Crystals that contain oxygen, mean nearest-neighbour distance and density

The table gives mean nearest-neighbour distance and density for 9 crystals that contain oxygen, calculated with SevenNet-l3i5+D3(BJ) in SevenNet 0.13.0. The mean atomic masses are fixed by the formulas and were not calculated.

| crystal | structure | mean nearest-neighbour distance (Å) | density (g/cm³) | mean atomic mass (u) |
|---|---|---|---|---|
| KPH2SO3 | Cm | 1.50 | 2.2 | 19.0 |
| InH3O3 | P6_3/m | 1.16 | 4.2 | 23.7 |
| ZrSiGe2O8 | Cmmm | 1.88 | 5.4 | 32.7 |
| ScNbGe2O8 | I-4 | 1.84 | 5.6 | 34.3 |
| Nb2O5 | Pmmn | 1.88 | 4.4 | 38.0 |
| ScTaO4 | I-4m2 | 2.00 | 6.0 | 48.3 |
| RbTaO3 | P4mm | 2.10 | 6.3 | 62.9 |
| HfTi2Pb3O9 | Cmmm | 2.10 | 8.9 | 69.3 |
| Cs2O | R-3m | 2.87 | 4.5 | 93.9 |

The highest density is that of HfTi2Pb3O9, at 8.9 g/cm³, and the lowest is that of KPH2SO3, at 2.2 g/cm³. Where the density is higher, the mean atomic mass is mostly higher too.

ScTaO4 and Cs2O go against this tendency. The density of ScTaO4 is 6.0 g/cm³ and that of Cs2O is 4.5 g/cm³, but the mean atomic mass of ScTaO4, 48.3 u, is lower than that of Cs2O, 93.9 u. The lower density of Cs2O compared with ScTaO4, despite heavier atoms, comes from a larger volume per atom: 34.365 Å³ against 13.336 Å³.